For 8 point defects in crystals that contain oxygen, the defect formation energy and density of states near the Fermi level were calculated with r2SCAN using VASP 6.6.1, and the results are collected in the following table.

| crystal | crystal structure | defect | defect formation energy (eV) | DOS within 0.4 eV of the Fermi level (states/eV per atom) |
|---|---|---|---|---|
| Ag5SnPbO6 | P312 | Pb interstitial, cell of 27 atoms | 1.1 | 0.1 |
| Bi2TeO2 | I4/mmm | Te-on-Bi antisite, cell of 25 atoms | 2.1 | 0.1 |
| IrWO4 | I4_1md | W vacancy, cell of 23 atoms | 3.5 | 0.3 |
| SrW4O12 | Im-3m | O interstitial, cell of 35 atoms | 4.4 | 0.4 |
| Ti3NbO8 | Cmmm | Ti vacancy (site 2 of 2), cell of 23 atoms | 10.1 | 0.5 |
| IrBiO4 | C2/c | Ir-on-Bi antisite, cell of 36 atoms | 3.1 | 0.5 |
| TiRuO4 | P-42_1m | Ti vacancy, cell of 23 atoms | 10.5 | 0.6 |
| Sc3InO | Pm-3m | In vacancy, cell of 34 atoms | 3.7 | 0.7 |

Sorting the crystals by defect formation energy reveals a general tendency for the density of states near the Fermi level to be higher where the defect formation energy is higher. A counterexample is provided by the Ti vacancy in Ti3NbO8, whose defect formation energy of 10.1 eV is higher than the 3.7 eV of the In vacancy in Sc3InO, while its density of states near the Fermi level of 0.5 states/eV per atom is lower than that of the In vacancy in Sc3InO, which is 0.7 states/eV per atom.